Values of electron affinity and band gap are given for 11 films with (10-10) faces. All were obtained from PBEsol calculations performed with GPAW. These calculations used structures relaxed in advance with PBE.

```
crystal,crystal structure,film,electron affinity (eV),band gap (eV)
GaAlN2(10-10),R-3m,4.3 Å,3.8,0.19
InN(10-10),wurtzite,15.5 Å,5.1,0.21
LiMgP(10-10),P-62m,17.0 Å,3.5,0.36
CuCl(10-10),wurtzite,16.6 Å,3.9,0.57
Al5GaAs6(10-10),P31m,6.1 Å,4.6,0.89
Si(10-10),P6_3/mmc,"6.7 Å, H-capped",3.7,0.98
ZnS(10-10),wurtzite,13.3 Å,4.0,2.08
ZnSe(10-10),wurtzite,3.5 Å,3.4,2.42
SiC(10-10),P6_3mc,"8.0 Å, H-capped",2.4,2.63
AlN(10-10),wurtzite,16.3 Å,3.0,2.74
CsTlI2(10-10),P-3m1,18.0 Å,2.8,2.75
```

A larger band gap tends to accompany a smaller electron affinity, though not in every case. ZnS(10-10) departs from this tendency: its band gap is larger than that of LiMgP(10-10) (2.08 eV against 0.36 eV), yet its electron affinity is larger (4.0 eV against 3.5 eV). The largest and smallest values of the electron affinity are those of InN(10-10) (5.1 eV) and SiC(10-10) (2.4 eV).